### Results for crystals of space group P-3m1: formation energy and mean nearest-neighbour distance

Listed below are 8 crystals of space group P-3m1 with their formation energy and mean nearest-neighbour distance. All values were calculated with rev-vdW-DF2, using CP2K.

```
crystal    formation energy (eV/atom)  mean nearest-neighbour distance (Å)
Na2PtF6                        -2.069                                2.104
K2PtF6                         -2.226                                2.160
Rb2PtF6                        -2.237                                2.193
Cs2PtF6                        -2.254                                2.239
HfTaN2                         -1.361                                2.246
ReMoS4                         -0.738                                2.413
Ga2Ge2Te5                      -0.155                                2.874
Sr2Bi2Se5                      -1.148                                3.022
```

As a rule, though with exceptions, a crystal with a higher formation energy here also has a larger mean nearest-neighbour distance. Na2PtF6 and Cs2PtF6 are an exception. The formation energy of Na2PtF6, -2.069 eV/atom, exceeds that of Cs2PtF6, -2.254 eV/atom, yet the mean nearest-neighbour distance of Na2PtF6 is smaller: 2.104 Å against 2.239 Å. Of the crystals listed, Sr2Bi2Se5 has the largest mean nearest-neighbour distance (3.022 Å). The smallest belongs to Na2PtF6 (2.104 Å).